**Results for crystals of space group Pmm2 that contain tin: bulk modulus, mean nearest-neighbour distance and shear modulus**

For 12 crystals of space group Pmm2 that contain tin I calculated the bulk modulus, mean nearest-neighbour distance and shear modulus with SevenNet-0, using SevenNet, and the following table sets out the results. The column with the mean atomic mass needs no calculation, since the formula already fixes it.

```
crystal       mean atomic mass (u)  bulk modulus (GPa)  mean nearest-neighbour distance (Å)  shear modulus (GPa)
Sr2ZrSnO6                       48                 137                                 2.20                67.89
Ni3Ag3Sn2                       92                  98                                 2.71                19.19
Ni3Cu3Sn2                       76                 141                                 2.60                26.83
SiGeSnPb                       107                  51                                 2.67                13.20
BaSn2PbO6                       68                 126                                 2.21                72.40
Co3Cu3Sn2                       76                 129                                 2.58                30.36
NiCu5Sn2                        77                 121                                 2.62                22.87
ZrSi4Ge4SnC2                    53                  88                                 2.21                25.66
TiSnPb2O6                       68                  63                                 2.07                30.41
Li3Ag3Sn2                       73                  47                                 2.86                12.15
BaZr2SnO6                       53                 113                                 2.17                55.91
AlCu6Sn                         66                 119                                 2.60                24.43
```

I find the highest shear modulus for BaSn2PbO6, at 72.40 GPa, and the lowest for Li3Ag3Sn2, at 12.15 GPa. As a rough rule, the larger the mean nearest-neighbour distance, the lower the shear modulus, with some exceptions.

Compare BaSn2PbO6 and TiSnPb2O6. The mean nearest-neighbour distance is 2.21 Å for BaSn2PbO6 and 2.07 Å for TiSnPb2O6, the shear modulus 72.40 GPa and 30.41 GPa. Here the crystal with the larger mean nearest-neighbour distance has the higher shear modulus, contrary to the trend. The 4 crystals that contain oxygen have a mean shear modulus of 56.65 GPa, the others one of 21.84 GPa.